# Calculated defect formation energy, density of states near the Fermi level and maximum shift of a host atom for a set of copper interstitials

For 10 copper interstitials, the defect formation energy, density of states near the Fermi level and maximum shift of a host atom given here were obtained from calculations with r2SCAN, performed in the unnamed plane-wave code.

| crystal | crystal structure | defect | defect formation energy (eV) | DOS within 0.4 eV of the Fermi level (states/eV per atom) | max. shift of a host atom (Å) |
|---|---|---|---|---|---|
| Al4CuPt | R-3m | Cu interstitial, cell of 25 atoms | -0.20 | 0.308 | 0.08 |
| AlIn5Sb4N2 | Pm | Cu interstitial, cell of 25 atoms | 0.74 | 0.168 | 0.26 |
| SnC | R3m | Cu interstitial, cell of 33 atoms | 2.61 | 0.114 | 0.12 |
| BaCuAs | P6_3/mmc | Cu interstitial, cell of 25 atoms | 2.26 | 0.255 | 0.45 |
| GaBi | zinc blende | Cu interstitial, cell of 33 atoms | 1.34 | 0.123 | 0.12 |
| MoO3 | ReO3 type | Cu interstitial, cell of 33 atoms | -0.03 | 0.240 | 0.04 |
| AlBSb2 | R3m | Cu interstitial, cell of 29 atoms | 1.57 | 0.134 | 0.10 |
| Cu6SnO8 | Fm-3m | Cu interstitial, cell of 31 atoms | 2.03 | 0.476 | 0.06 |
| Th2Cu | I4/mcm | Cu interstitial, cell of 25 atoms | 1.64 | 1.047 | 0.83 |
| Cd3Te2Se | C2 | Cu interstitial, cell of 25 atoms | 1.46 | 0.160 | 1.27 |

The values given here reveal no systematic dependence of the defect formation energy on the density of states near the Fermi level. The density of states near the Fermi level ranges from 0.114 states/eV per atom for the Cu interstitial in SnC to 1.047 states/eV per atom for the Cu interstitial in Th2Cu. A comparison of averages gives a mean density of states near the Fermi level of 0.521 states/eV per atom for the 4 crystals that contain copper, against 0.157 states/eV per atom for all other entries. The defects are treated as neutral, and their energies refer to the exchange of atoms with the pure elements.